## Band gap and effective hole mass of crystals that contain scandium

Calculations with PBEsol in FLEUR MaX-R8.1 provide the band gap and effective hole mass of 6 crystals that contain scandium, which are given in the table below. The geometries entering these calculations come from an earlier relaxation with r2SCAN. Of the quantities listed, only the mean atomic mass is obtained from the formula rather than from the calculations.

| crystal | mean atomic mass (u) | band gap (eV) | hole mass (mₑ) |
|---|---|---|---|
| YScInN3 (I4mm) | 48 | 0.590 | 0.40 |
| LuSc3N4 (P-43m) | 46 | 2.219 | 1.64 |
| LaScAl2O6 (P4/mmm) | 33 | 1.988 | 0.78 |
| Sc2Al3InN6 (P-3m1) | 31 | 1.109 | 0.63 |
| Sc2AlN3 (Immm) | 26 | 0.395 | 0.39 |
| ScAlO3 (C2/c) | 24 | 4.003 | 0.92 |

In general, a larger effective hole mass goes together with a larger band gap. Not every pair follows this pattern. For LuSc3N4 the effective hole mass is 1.64 mₑ and for ScAlO3 it is 0.92 mₑ, so LuSc3N4 has the larger effective hole mass, yet the band gap of LuSc3N4, 2.219 eV, is smaller than the 4.003 eV of ScAlO3. ScAlO3 shows the largest band gap in the table (4.003 eV), while the smallest belongs to Sc2AlN3 (0.395 eV).

The band gaps obtained with PBEsol should be read with the understanding that they are usually smaller than measured ones.